The table lists the transverse speed of sound, mean nearest-neighbour distance and shear modulus of 12 crystals that contain gallium, calculated with MACE-MPA-0 in MACE.

```
crystal      structure  transverse speed of sound (km/s)  mean nearest-neighbour distance (Å)  shear modulus (GPa)
ScAl2GaN4         P3m1                             4.267                                1.941                 72.0
Ga3InSb4         P-43m                             2.072                                2.717                 23.1
Sc8GaInN10         P-1                             5.113                                2.221                129.9
Ga3In5Pt4        P-43m                             1.336                                2.720                 18.3
Ga4In4As5P3       P3m1                             2.350                                2.506                 26.9
AlGa3Au2         Pn-3m                             1.494                                2.667                 20.0
Mn2GaCdNi4        R-3m                             2.184                                2.488                 39.8
GaAgHg2Te4       I-42m                             1.417                                2.757                 13.1
NaEuGa6         P4/mmm                             1.916                                3.019                 22.0
LiMgGa2           P2/m                             2.188                                2.831                 19.4
AlGa3Ag4O8       P-3m1                             2.955                                2.037                 58.7
AlGa8Ni6           R-3                             3.030                                2.444                 67.4
```

Among these crystals, the mean nearest-neighbour distance reached its maximum of 3.019 Å for NaEuGa6 and its minimum of 1.941 Å for ScAl2GaN4. The mean nearest-neighbour distance tended to be smaller where the shear modulus was higher, with some exceptions. An exception was NaEuGa6, whose shear modulus of 22.0 GPa exceeded the 18.3 GPa of Ga3In5Pt4, while its mean nearest-neighbour distance of 3.019 Å was larger than the 2.720 Å of Ga3In5Pt4.